For each of 9 crystals of three elements, the table gives mean nearest-neighbour distance, Debye temperature, Poisson's ratio and shear modulus. Values are results of PET-OMat-S calculations carried out with UPET 0.3.1.

| crystal | structure | mean nearest-neighbour distance (Å) | elastic Debye temperature (K) | Poisson's ratio | shear modulus (GPa) |
|---|---|---|---|---|---|
| Cu2SO | R-3m | 2.2290 | 384.8 | 0.355 | 42.20 |
| Fe3CoB4 | Pm | 1.9637 | 749.9 | 0.269 | 143.67 |
| TaInPt | half-Heusler | 2.7127 | 250.7 | 0.340 | 55.82 |
| Ag2AuPd | P-6m2 | 2.8587 | 205.7 | 0.376 | 31.34 |
| Al3GaRu2 | C2 | 2.5883 | 485.2 | 0.272 | 86.57 |
| Hf3TiN4 | Pm-3m | 2.2394 | 516.9 | 0.266 | 144.36 |
| CaAg2Pt3 | Cmmm | 2.7619 | 236.9 | 0.315 | 43.59 |
| Ta3NbC4 | Pm-3m | 2.2423 | 548.6 | 0.264 | 173.78 |
| HfSi4C5 | R3m | 1.9261 | 634.1 | 0.284 | 94.90 |

In this table the shear modulus is highest for Ta3NbC4 and lowest for Ag2AuPd, with values of 173.78 GPa and 31.34 GPa. A higher Poisson's ratio mostly goes with a lower shear modulus in this set.

A counterexample is TaInPt against CaAg2Pt3: its Poisson's ratio is higher (0.340 against 0.315), but its shear modulus of 55.82 GPa is higher than the 43.59 GPa of CaAg2Pt3. A similar Poisson's ratio does not imply a similar shear modulus: Fe3CoB4 and Al3GaRu2 have Poisson's ratios of 0.269 and 0.272, but shear moduli of 143.67 GPa and 86.57 GPa.